### Transverse speed of sound and volume per atom for a set of crystals of space group Cm

The table below lists the transverse speed of sound and volume per atom of 15 crystals of space group Cm, calculated with MACE-MPA-0 in MACE 0.3.16.

| crystal | transverse speed of sound (km/s) | volume per atom (Å³) |
|---|---|---|
| MgBe3O4 | 5.38 | 8.36 |
| MgZnAl3InO8 | 3.92 | 10.76 |
| HfTaNb5N7 | 2.93 | 11.21 |
| Zr3NbWMoN6 | 3.47 | 11.56 |
| Sc4HfSi2GeO14 | 3.35 | 12.84 |
| Al5Ni2CuPtIr | 2.82 | 14.41 |
| Ca2ZnCdO4 | 2.45 | 15.77 |
| WMoSbAsP2 | 2.86 | 17.05 |
| Ni3Sn3Bi | 2.08 | 19.10 |
| Al3AsP2 | 3.70 | 21.48 |
| Al3Sb3As4P2 | 2.15 | 24.54 |
| AlGa2Sb3As4P2 | 2.05 | 24.69 |
| Al4In2As5P | 2.70 | 24.81 |
| In6Sb3As2P | 1.59 | 26.86 |
| GaSn11 | 1.20 | 27.66 |

There is a general tendency for the volume per atom to be smaller in crystals whose transverse speed of sound is higher. Comparing Al3AsP2 with Al5Ni2CuPtIr gives a counterexample. The transverse speed of sound is higher for Al3AsP2 (3.70 km/s against 2.82 km/s), while the volume per atom is larger (21.48 Å³ against 14.41 Å³). For the 4 entries that contain oxygen, the transverse speed of sound averages 3.77 km/s. The remaining entries average 2.50 km/s.